The effective hole mass, mean nearest-neighbour distance and formation energy of 14 crystals that contain scandium were obtained from PBEsol calculations run in the unnamed plane-wave code, and the results are tabulated here.

| crystal | hole mass (mₑ) | mean nearest-neighbour distance (Å) | formation energy (eV/atom) |
|---|---|---|---|
| Sc5InO9 (Cm) | 1.19 | 2.07 | -3.230 |
| Sc2GaIn2N5 (R3m) | 0.45 | 2.23 | -0.758 |
| KScHf2O6 (Amm2) | 1.79 | 2.08 | -3.137 |
| KScZr2O6 (Amm2) | 1.78 | 2.09 | -3.098 |
| LaSc2BiO6 (R32) | 3.08 | 2.13 | -2.971 |
| ScBN2 (P3m1) | 0.76 | 1.74 | -0.863 |
| LuScSi2O7 (C2) | 3.10 | 1.73 | -3.260 |
| Sc2Al2InN5 (C2/m) | 0.60 | 2.10 | -1.214 |
| Y3ScGa2N6 (Cm) | 1.10 | 2.06 | -1.212 |
| KScTi2O6 (Amm2) | 1.62 | 1.96 | -2.976 |
| LaSc2BiO6 (R3) | 9.06 | 2.12 | -3.001 |
| Y2ScGaN4 (Pm) | 1.04 | 2.07 | -1.298 |
| YScGaInN4 (R3m) | 0.60 | 2.25 | -0.908 |
| KScTi2O6 (P4/mmm) | 1.38 | 2.05 | -2.885 |

- No crystal in the table had an effective hole mass above that of LaSc2BiO6 (R3), which was 9.06 mₑ, or below that of Sc2GaIn2N5, which was 0.45 mₑ.
- Where the formation energy was higher, the effective hole mass was usually smaller.
- LaSc2BiO6 (R32) and Sc5InO9 went against this. With a formation energy of -2.971 eV/atom, LaSc2BiO6 (R32) exceeded Sc5InO9, at -3.230 eV/atom, yet the effective hole mass of LaSc2BiO6 (R32) was 3.08 mₑ and thus larger than the 1.19 mₑ of Sc5InO9.